# Computed mean nearest-neighbour distance, density and minimum direct gap for crystals of two elements

Calculations with PBE+D2, run in Quantum ESPRESSO, provide the mean nearest-neighbour distance, density and minimum direct gap of the 16 crystals of two elements below. The formula of each crystal fixes its mean atomic mass, so this column is not a calculated result.

| crystal | mean nearest-neighbour distance (Å) | mean atomic mass (u) | density (g/cm³) | minimum direct gap (eV) |
|---|---|---|---|---|
| SiO2 (P3_221) | 1.623 | 20 | 2.7 | 6.2 |
| SiO2 (Ima2) | 1.620 | 20 | 1.9 | 5.9 |
| SiO2 (P6_222) | 1.618 | 20 | 2.4 | 5.8 |
| AlN (rock salt) | 2.024 | 20 | 4.1 | 5.6 |
| SiO2 (Fd-3m) | 1.615 | 20 | 1.9 | 5.4 |
| AlN (wurtzite) | 1.898 | 20 | 3.2 | 4.1 |
| As2O3 (Fdd2) | 1.821 | 40 | 3.8 | 3.3 |
| TiO2 (Fd-3m) | 1.814 | 27 | 1.8 | 3.3 |
| Rb2S (antifluorite) | 3.329 | 68 | 3.0 | 2.5 |
| SiO2 (fluorite) | 1.973 | 20 | 4.2 | 2.1 |
| CdS (rock salt) | 2.692 | 72 | 6.2 | 2.0 |
| AlAs (wurtzite) | 2.443 | 51 | 3.8 | 1.8 |
| ZrS2 (CdI2 type) | 2.560 | 52 | 3.8 | 1.6 |
| MoS2 (P6_3/mmc) | 2.412 | 53 | 4.9 | 1.6 |
| SnO2 (Fd-3m) | 1.924 | 50 | 2.9 | 1.5 |
| CuI (wurtzite) | 2.571 | 95 | 6.0 | 1.3 |

The mean atomic mass and the mean nearest-neighbour distance mostly rise together: a higher mean atomic mass usually comes with a larger mean nearest-neighbour distance. One exception involves As2O3 and AlN (rock salt). The mean atomic mass of As2O3 (40 u) exceeds that of AlN (rock salt) (20 u), while its mean nearest-neighbour distance (1.821 Å) is smaller than that of AlN (rock salt) (2.024 Å).

Another exception appears with SiO2 (fluorite) and TiO2. Although TiO2 has the higher mean atomic mass, 27 u compared with 20 u for SiO2 (fluorite), its mean nearest-neighbour distance of 1.814 Å is smaller than that of SiO2 (fluorite), which is 1.973 Å. No crystal here exceeds Rb2S in mean nearest-neighbour distance (3.329 Å), and none falls below SiO2 (Fd-3m) (1.615 Å).